Table of Fermi velocity and density of states near the Fermi level for crystals of three elements

The table lists the Fermi velocity and density of states near the Fermi level of 9 crystals of three elements, as calculated with LDA in Quantum ESPRESSO 7.5. The geometries used here were obtained from an earlier relaxation with PBEsol. The mean atomic mass is derived from the chemical formula rather than from the calculations.

```
crystal	structure	mean atomic mass (u)	mean Fermi velocity (×10⁵ m/s)	DOS within 0.2 eV of the Fermi level (states/eV per atom)
TaW2Mo	Cmm2	161.1	7.41	0.4
Cu2PtRh	I4/mmm	106.3	2.57	1.5
GaCu2Ir	Heusler	97.3	6.82	0.4
VPtSi	half-Heusler	91.4	1.74	0.9
NbMoAs2	Pmm2	84.7	4.03	0.4
CoNi2Ru	P3m1	69.3	2.56	1.3
Ga2SbN	P-4m2	68.8	6.52	0.4
Zn2PF	R-3m	45.2	5.56	0.2
TiVSi	half-Heusler	42.3	2.81	1.2
```

Crystals with a higher Fermi velocity mostly have a lower density of states near the Fermi level. An exception is seen for TaW2Mo and Zn2PF: TaW2Mo has the higher Fermi velocity of the two (7.41 ×10⁵ m/s against 5.56 ×10⁵ m/s), yet its density of states near the Fermi level is higher (0.4 states/eV per atom against 0.2 states/eV per atom). The highest Fermi velocity in the table is found for TaW2Mo (7.41 ×10⁵ m/s), the lowest for VPtSi (1.74 ×10⁵ m/s).